Worked example: outward shift of the neighbours and gap between filled and empty levels of tellurium vacancies

The values in the table are not measured but calculated: outward shift of the neighbours and gap between filled and empty levels for 8 tellurium vacancies, obtained with PBEsol in Quantum ESPRESSO.

```
crystal      crystal structure                                                defect  mean outward shift of neighbours (Å)  gap between filled and empty levels (eV)
Mg2Cd2Te3S                Pmm2            Te vacancy (site 2 of 2), cell of 31 atoms                                −0.274                                      1.51
Zn5Te4Se                    Cm            Te vacancy (site 2 of 4), cell of 29 atoms                                −0.386                                      1.15
Mg3Zn5Te8                 Pmm2            Te vacancy (site 5 of 5), cell of 31 atoms                                −0.181                                      1.11
Cd2HgTe3                 I-4m2  Te vacancy (next to 2 Cd and 2 Hg), cell of 29 atoms                                −0.133                                      0.52
MgPbTeSe                   R3m                          Te vacancy, cell of 27 atoms                                −0.089                                      0.44
CdHg3Te4                 P-43m                          Te vacancy, cell of 31 atoms                                −0.460                                      0.34
Zn2CdHg3Te6               P3m1            Te vacancy (site 6 of 6), cell of 35 atoms                                −0.484                                      0.15
Pb3TeSe2                  P2/m                          Te vacancy, cell of 23 atoms                                −0.166                                      0.00
```

The gap between filled and empty levels ranges from 0.00 eV for the Te vacancy in Pb3TeSe2 up to 1.51 eV for the Te vacancy in Mg2Cd2Te3S. In this table, the gap between filled and empty levels and the outward shift of the neighbours show no clear relation.